**Summary of computed Fermi velocity, degree of spin polarisation near the Fermi level and maximum atomic spin moment for crystals that contain cadmium**

We calculated the Fermi velocity, degree of spin polarisation near the Fermi level and maximum atomic spin moment of 8 crystals that contain cadmium with LDA as implemented in FLEUR, and the values are collected in the table. The geometries used here were taken from earlier relaxations with PBEsol. Unlike the other columns, the mean atomic mass was derived from the chemical formula rather than from the calculations.

```json
[
  {"crystal": "CdCoS2", "structure": "R3m", "mean Fermi velocity (×10⁵ m/s)": 3.1, "degree of spin polarisation (%)": 1.7, "mean atomic mass (u)": 58.87, "max. spin moment of an atom (μB)": 1.22},
  {"crystal": "VCdFe2", "structure": "Heusler", "mean Fermi velocity (×10⁵ m/s)": 1.7, "degree of spin polarisation (%)": 69.0, "mean atomic mass (u)": 68.76, "max. spin moment of an atom (μB)": 0.73},
  {"crystal": "CdFe2Ru", "structure": "Heusler", "mean Fermi velocity (×10⁵ m/s)": 1.6, "degree of spin polarisation (%)": 55.6, "mean atomic mass (u)": 81.29, "max. spin moment of an atom (μB)": 2.59},
  {"crystal": "CdCoSe2", "structure": "R3m", "mean Fermi velocity (×10⁵ m/s)": 2.7, "degree of spin polarisation (%)": 22.0, "mean atomic mass (u)": 82.32, "max. spin moment of an atom (μB)": 1.37},
  {"crystal": "VCd2Ge", "structure": "P4/mmm", "mean Fermi velocity (×10⁵ m/s)": 2.9, "degree of spin polarisation (%)": 45.2, "mean atomic mass (u)": 87.10, "max. spin moment of an atom (μB)": 1.27},
  {"crystal": "CdCoTe2", "structure": "R3m", "mean Fermi velocity (×10⁵ m/s)": 3.2, "degree of spin polarisation (%)": 18.0, "mean atomic mass (u)": 106.64, "max. spin moment of an atom (μB)": 1.05},
  {"crystal": "LuVCd", "structure": "I4mm", "mean Fermi velocity (×10⁵ m/s)": 1.7, "degree of spin polarisation (%)": 8.7, "mean atomic mass (u)": 112.77, "max. spin moment of an atom (μB)": 2.08},
  {"crystal": "TmCd", "structure": "CsCl type", "mean Fermi velocity (×10⁵ m/s)": 0.7, "degree of spin polarisation (%)": 88.4, "mean atomic mass (u)": 140.67, "max. spin moment of an atom (μB)": 1.23}
]
```

The degree of spin polarisation near the Fermi level tended to be lower where the Fermi velocity was higher, with some exceptions. For VCd2Ge and LuVCd, the relation was reversed: VCd2Ge had the higher Fermi velocity (2.9 ×10⁵ m/s, compared with 1.7 ×10⁵ m/s), yet its degree of spin polarisation near the Fermi level (45.2 %) was higher than that of LuVCd (8.7 %).

Replacing one element by the next one down its group did not shift the Fermi velocity in a consistent direction: CdCoS2 3.1 ×10⁵ m/s, CdCoSe2 2.7 ×10⁵ m/s, CdCoTe2 3.2 ×10⁵ m/s. Of the crystals in the table, CdCoTe2 had the highest Fermi velocity (3.2 ×10⁵ m/s) and TmCd the lowest Fermi velocity (0.7 ×10⁵ m/s).